### Crystals of three elements and their mean nearest-neighbour distance and minimum direct gap

Below you'll find mean nearest-neighbour distance and minimum direct gap for 7 crystals of three elements. These are calculated values. I used VASP 6.6.1 with r2SCAN. The mean atomic mass is not a result of the runs. It comes from the formula.

| crystal | mean atomic mass (u) | mean nearest-neighbour distance (Å) | minimum direct gap (eV) |
|---|---|---|---|
| Na3YF6 (P2_1/c) | 27 | 2.185 | 7.60 |
| Al5BN6 (P3m1) | 19 | 1.801 | 4.69 |
| ZrGeO4 (I-4m2) | 38 | 1.927 | 4.02 |
| CaZnO2 (R3m) | 34 | 2.033 | 2.05 |
| RhSbS (P2_13) | 86 | 2.481 | 1.41 |
| ZrMoO5 (I4mm) | 38 | 1.862 | 1.24 |
| Zn4GeO5 (R3m) | 41 | 1.986 | 1.08 |

Crystals with a higher mean atomic mass mostly have a smaller minimum direct gap. It's a tendency, not a rule. It doesn't hold for every pair. Na3YF6 has a mean atomic mass of 27 u and Al5BN6 one of 19 u. Still, the minimum direct gap of Na3YF6 (7.60 eV) is larger than that of Al5BN6 (4.69 eV). Zn4GeO5 has the smallest minimum direct gap here, 1.08 eV. At the other end is Na3YF6, with 7.60 eV.